# Minimum direct gap, electron affinity, mean nearest-neighbour distance and surface energy of films that contain tellurium: calculated values

Listed below are 10 films that contain tellurium together with their minimum direct gap, electron affinity, mean nearest-neighbour distance and surface energy. These quantities were computed with PBE, and the calculations were run in Quantum ESPRESSO.

```
crystal            crystal structure    film  minimum direct gap (eV)  electron affinity (eV)  mean nearest-neighbour distance (Å)  surface energy (J/m²)
AgInTe2(11-20)                   R3m   9.3 Å                     0.57                   4.446                               2.7724                   0.17
Pb3TeSe2(010)                   C2/m  20.2 Å                     0.47                   4.245                               3.0269                   0.30
Cd4Te3Se(11-20)                  R3m  11.5 Å                     1.15                   4.198                               2.7621                   0.20
Cd3Te2S(100)                   I-4m2   9.1 Å                     1.15                   4.195                               2.6795                   0.20
Cd4HgTe5(100)                   Imm2   7.0 Å                     1.26                   3.942                               2.8236                   0.20
ZnCdHgTe3(010)                    Cm   6.9 Å                     1.22                   3.937                               2.7119                   0.19
K2SnTe3(001)                    Cmce   4.4 Å                     1.46                   3.926                               2.9983                   0.14
Zn5TeSe2S2(11-20)                R3m   8.1 Å                     1.84                   3.716                               2.3740                   0.23
MgCdTe2(11-20)                  P3m1   7.0 Å                     2.10                   3.518                               2.7822                   0.24
Na2Au2TeSe(010)                 Amm2   9.3 Å                     2.09                   3.192                               2.6796                   0.04
```

Crystals with a larger electron affinity generally have a smaller minimum direct gap, although the relation is not strict. AgInTe2(11-20) and Pb3TeSe2(010) do not follow the tendency. The electron affinity is 4.446 eV for AgInTe2(11-20) and 4.245 eV for Pb3TeSe2(010), so larger for AgInTe2(11-20), while the minimum direct gap of AgInTe2(11-20) (0.57 eV) is larger than that of Pb3TeSe2(010) (0.47 eV). The crystals Pb3TeSe2(010) and Cd3Te2S(100) are almost equal in electron affinity (4.245 eV and 4.195 eV) but distinctly different in minimum direct gap (0.47 eV and 1.15 eV). Among the crystals in the table, MgCdTe2(11-20) has the largest minimum direct gap, at 2.10 eV, and Pb3TeSe2(010) has the smallest minimum direct gap, at 0.47 eV.